### Results for point defects in crystals that contain silicon: maximum gap near the Fermi level and defect formation energy

We calculate maximum gap near the Fermi level and defect formation energy for 15 point defects in crystals that contain silicon with PBE, running Quantum ESPRESSO 7.5, and list the results below.

| crystal | crystal structure | defect | max. gap near the Fermi level (eV) | defect formation energy (eV) |
|---|---|---|---|---|
| Si3SnC4 | R3m | O interstitial, cell of 33 atoms | 0.315 | 0.341 |
| TiPtSi | half-Heusler | Pt vacancy, cell of 23 atoms | 0.640 | 3.431 |
| Si2Ge | Imm2 | Si-on-Ge antisite, cell of 30 atoms | 0.675 | -0.062 |
| Si4PbC5 | R3m | Si vacancy (site 2 of 4), cell of 29 atoms | 0.761 | 0.904 |
| Si5SnC6 | P3m1 | Si vacancy (site 2 of 5), cell of 35 atoms | 0.824 | 6.954 |
| ZrSi5C6 | R3 | Si-on-C antisite (site 2 of 4), cell of 24 atoms | 0.889 | 3.067 |
| Si4SnC5 | I-4m2 | Si-on-C antisite (site 1 of 3), cell of 50 atoms | 0.978 | 3.147 |
| Si3Ge3N8 | R3 | N vacancy (next to 1 Ge and 2 Si), cell of 27 atoms | 1.016 | 3.839 |
| SiC | zinc blende | H interstitial, cell of 55 atoms | 1.324 | 2.578 |
| Si2GeN4 | I-42d | Si vacancy, cell of 27 atoms | 2.275 | 10.196 |
| HfSi2SnO8 | Cmm2 | H interstitial, cell of 25 atoms | 2.331 | 1.564 |
| Si3N4 | Fd-3m | Si vacancy (6-fold site), cell of 27 atoms | 2.440 | 6.857 |
| Ge2SiN4 | P2_1/m | Si-on-Ge antisite (site 1 of 2), cell of 28 atoms | 2.696 | -2.385 |
| SiGeO4 | I-4 | Ge-on-Si antisite, cell of 30 atoms | 4.348 | 3.541 |
| SiO2 | C2 | O vacancy (site 2 of 8), cell of 23 atoms | 4.883 | 1.439 |

The defect formation energy and the maximum gap near the Fermi level vary here without any clear connection. For the 3 entries that contain oxygen, the mean maximum gap near the Fermi level comes to 3.854 eV. The other entries give 1.236 eV. The maximum gap near the Fermi level is largest for the O vacancy in SiO2 (4.883 eV) and smallest for the O interstitial in Si3SnC4 (0.315 eV).

All defects here are neutral. Their energies assume that atoms are exchanged with the pure elements.